Point defects in crystals that contain oxygen: distance to the site's neighbours and change in volume per atom

The table lists 6 point defects in crystals that contain oxygen. For each, it gives the distance to the site's neighbours and change in volume per atom. All values were calculated with PET-OMat-S in UPET 0.3.1.

| crystal | crystal structure | defect | mean distance to neighbours (Å) | change in volume (%) |
|---|---|---|---|---|
| SrFe2P4O14 | P-1 | Mn-doped, cell of 42 atoms | 2.0683 | 0.2 |
| LiTaO3 | R3c | 12.5% Te | 2.0400 | 0.2 |
| HfTi3O8 | P2/m | Ta-doped, cell of 24 atoms | 2.0056 | 1.8 |
| ZrO2 | P2_1/c | 12.5% N | 2.2968 | 2.0 |
| Li2CuO2 | Immm | Ag-doped, cell of 25 atoms | 2.1383 | 3.0 |
| CsAlO2 | Fd-3m | Sn-doped, cell of 32 atoms | 1.9725 | 3.4 |

Sort the crystals by change in volume per atom. The distance to the site's neighbours then shows no clear order.